## Change in volume per atom and distance to the site's neighbours across gallium-doped crystals that contain germanium

This brief covers 11 gallium-doped crystals that contain germanium. The change in volume per atom and distance to the site's neighbours in the table come from my PET-MAD-S 1.6 calculations in UPET.

| crystal | crystal structure | defect | change in volume (%) | mean distance to neighbours (Å) |
|---|---|---|---|---|
| GeSn3O8 | Pmmm | Ga-doped, cell of 24 atoms | -1.7 | 2.0148 |
| Si5Ge2C3 | Cm | Ga-doped, cell of 30 atoms | 1.0 | 2.1142 |
| SnGeSiC | R3m | Ga-doped, cell of 32 atoms | -0.1 | 2.3158 |
| Si2Ge3C | P3m1 | Ga-doped, cell of 24 atoms | 0.7 | 2.3377 |
| Si5Ge5Pb2 | P3m1 | Ga-doped, cell of 36 atoms | -2.4 | 2.3515 |
| Si2Ge | P-3m1 | Ga-doped, cell of 24 atoms | 0.2 | 2.3908 |
| Si3Ge2 | R3m | Ga-doped, cell of 30 atoms | 0.6 | 2.4102 |
| Ge | P6_3/mmc | Ga-doped, cell of 32 atoms | -0.2 | 2.4242 |
| SiGe | zinc blende | Ga-doped, cell of 32 atoms | 0.4 | 2.4252 |
| SiGe2Pb | Pmm2 | Ga-doped, cell of 32 atoms | -2.5 | 2.4499 |
| Li4ZnAg2Ge | R3m | Ga-doped, cell of 32 atoms | 0.1 | 2.6985 |

Ga-doped Si5Ge2C3 has the largest change in volume per atom here (1.0 %), while Ga-doped SiGe2Pb has the smallest (-2.5 %). There is no evident trend connecting the distance to the site's neighbours with the change in volume per atom in these data. Averaged over the 3 crystals that contain carbon, the change in volume per atom is 0.5 %, against -0.7 % for the rest. The distance to the site's neighbours hardly differs between Ga-doped Si2Ge3C (2.3377 Å) and Ga-doped Si5Ge5Pb2 (2.3515 Å), while the change in volume per atom does, at 0.7 % against -2.4 %.